For each of 7 crystals of space group P3m1 that contain antimony, the table gives the longitudinal speed of sound and lattice parameter a, computed with PBE using the CP2K code.

| crystal | longitudinal speed of sound (km/s) | a (Å) |
|---|---|---|
| Al2InSb3 | 4.2 | 4.503 |
| GaIn2Sb2P | 3.9 | 4.447 |
| GaAlSb2 | 4.2 | 4.399 |
| Al3SbAs2 | 5.3 | 4.171 |
| AlGaSbP | 4.9 | 4.150 |
| Al2GaSbP2 | 5.7 | 4.068 |
| B3SbAsP | 7.5 | 3.465 |

Where the lattice parameter a is larger, the longitudinal speed of sound is usually lower. The comparison of Al2InSb3 with GaIn2Sb2P goes against the trend. With 4.503 Å to 4.447 Å, Al2InSb3 has the larger lattice parameter a, but with 4.2 km/s to 3.9 km/s, its longitudinal speed of sound is the higher of the two. B3SbAsP has the highest longitudinal speed of sound in the table, 7.5 km/s, and GaIn2Sb2P the lowest longitudinal speed of sound, 3.9 km/s.